This table holds calculated band gaps for 8 crystals with the wurtzite structure. The method is PBE, and the program is FLEUR. The geometries come from an earlier relaxation with r2SCAN, not from the method used for the values. The mean atomic mass is read off the formula. It is not an output of the calculations.

<table>
<tr><th>crystal</th><th>mean atomic mass (u)</th><th>band gap (eV)</th></tr>
<tr><td>BP</td><td>20.89</td><td>1.03</td></tr>
<tr><td>AlAs</td><td>50.95</td><td>1.72</td></tr>
<tr><td>GaAs</td><td>72.32</td><td>0.47</td></tr>
<tr><td>SiSn</td><td>73.40</td><td>0.18</td></tr>
<tr><td>InAs</td><td>94.87</td><td>0.00</td></tr>
<tr><td>CuI</td><td>95.22</td><td>1.21</td></tr>
<tr><td>GeSn</td><td>95.67</td><td>0.00</td></tr>
<tr><td>TaN</td><td>97.48</td><td>0.00</td></tr>
</table>

The band gap falls steadily down the group: AlAs 1.72 eV, GaAs 0.47 eV, InAs 0.00 eV. Crystals with a higher mean atomic mass mostly have a smaller band gap.

Compare CuI and GaAs. The mean atomic mass of CuI is higher, 95.22 u against 72.32 u, but its band gap is larger: 1.21 eV against 0.47 eV. InAs (mean atomic mass 94.87 u) and CuI (mean atomic mass 95.22 u) are nearly level in mean atomic mass. In band gap they differ clearly, 0.00 eV against 1.21 eV.